Calculations with PBE0 in VASP 6.6.1 were carried out for 11 crystals that contain sodium. The table gives the resulting minimum direct gaps. Prior to these calculations, all structures were relaxed with LDA. The mean atomic mass requires no calculation of the crystal, as it is fixed by the chemical formula.

| crystal | structure | mean atomic mass (u) | minimum direct gap (eV) |
|---|---|---|---|
| Na2Cd3Te4 | P-43m | 99.3 | 2.617 |
| Na2Zn3Te4 | P-43m | 83.6 | 2.744 |
| Na2Ca3Te4 | P-43m | 75.2 | 4.535 |
| Na2Mg3Te4 | P-43m | 69.9 | 3.790 |
| NaSnP | P6_3mc | 57.6 | 2.839 |
| NaCdP | P6_3mc | 55.5 | 1.623 |
| NaTaNbCuO6 | R3 | 45.6 | 2.770 |
| KNaTaNbO6 | R3 | 43.2 | 4.405 |
| NaBrF | I4/mmm | 40.6 | 3.089 |
| NaLiTaNbO6 | R3 | 40.0 | 5.492 |
| NaMgP | P6_3mc | 26.1 | 2.319 |

Sorting the crystals by minimum direct gap does not bring out any consistent trend in the mean atomic mass. Among the crystals in the table, 3 contain phosphorus. Their mean minimum direct gap is 2.260 eV, while that of the rest is 3.680 eV. Na2Zn3Te4 and NaTaNbCuO6 have nearly the same minimum direct gap (2.744 eV and 2.770 eV), yet their mean atomic masses differ clearly, at 83.6 u and 45.6 u.